Crystals of space group Fmmm compared by formation energy, mean nearest-neighbour distance and lattice parameter c

We calculate the formation energy, mean nearest-neighbour distance and lattice parameter c of 7 crystals of space group Fmmm. We use vdW-DF-C09 and run the calculations in SIESTA 5.4.2. The table below shows the results.

| crystal | formation energy (eV/atom) | mean nearest-neighbour distance (Å) | c (Å) |
|---|---|---|---|
| MnHg2Sn2 | 0.07 | 2.61 | 8.892 |
| MnHg2Ge2 | 0.02 | 2.48 | 8.994 |
| SrLi2PbN2 | −0.44 | 2.16 | 13.985 |
| MnGa2Hg2 | −0.04 | 2.49 | 8.833 |
| TaW2 | −0.08 | 2.73 | 13.527 |
| MnHg2Pb2 | 0.25 | 2.73 | 8.921 |
| NbW2 | −0.06 | 2.73 | 13.591 |

The table shows a trend. The formation energy is usually lower in crystals whose lattice parameter c is larger. MnGa2Hg2 has a lattice parameter c of 8.833 Å and a formation energy of −0.04 eV/atom. MnHg2Pb2 has a larger lattice parameter c, 8.921 Å. Its formation energy, 0.25 eV/atom, is nonetheless higher. This pair goes against the trend.

The lattice parameter c of MnGa2Hg2 is 8.833 Å. The lattice parameter c of MnHg2Pb2 is 8.921 Å, nearly the same. Yet the formation energy is −0.04 eV/atom for MnGa2Hg2 and 0.25 eV/atom for MnHg2Pb2. Replace one element by the next one down its group: MnHg2Ge2 8.994 Å, MnHg2Sn2 8.892 Å, MnHg2Pb2 8.921 Å. The lattice parameter c follows no single direction.